**Estimated Vickers hardness and mean nearest-neighbour distance of crystals that contain aluminium**

Below are calculated estimated Vickers hardness and mean nearest-neighbour distance for 9 crystals that contain aluminium. Method: PET-OMat-S, program: UPET 0.3.1.

```
crystal,estimated Vickers hardness (GPa),mean nearest-neighbour distance (Å)
Al4As3P (P3m1),6.25,2.44
AlGa2B2P5 (R3m),9.24,2.15
AlGaPN (Pmn2_1),9.14,2.04
Al2Ga3SbAs4 (R3m),5.50,2.50
Al5Ga3In2Sb10 (Pm),3.76,2.71
Al3B2P5 (R3m),8.99,2.14
AlGa4P5 (R3m),7.45,2.38
AlGaIn6N8 (P3m1),9.63,2.03
Al3PN2 (Imm2),12.48,1.99
```

As a rule, though with exceptions, the mean nearest-neighbour distance is smaller where the estimated Vickers hardness is higher. AlGa2B2P5 and AlGaPN go against this. AlGa2B2P5 has the higher estimated Vickers hardness of the two (9.24 GPa against 9.14 GPa), yet its mean nearest-neighbour distance is larger: 2.15 Å against 2.04 Å. For the 3 crystals that contain nitrogen, the estimated Vickers hardness averages 10.42 GPa. The others average 6.87 GPa. Al3PN2 has the highest estimated Vickers hardness in the table at 12.48 GPa, and Al5Ga3In2Sb10 the lowest at 3.76 GPa. Keep in mind that some of these crystals exist only on paper. Calculations of this kind don't show which ones can be made.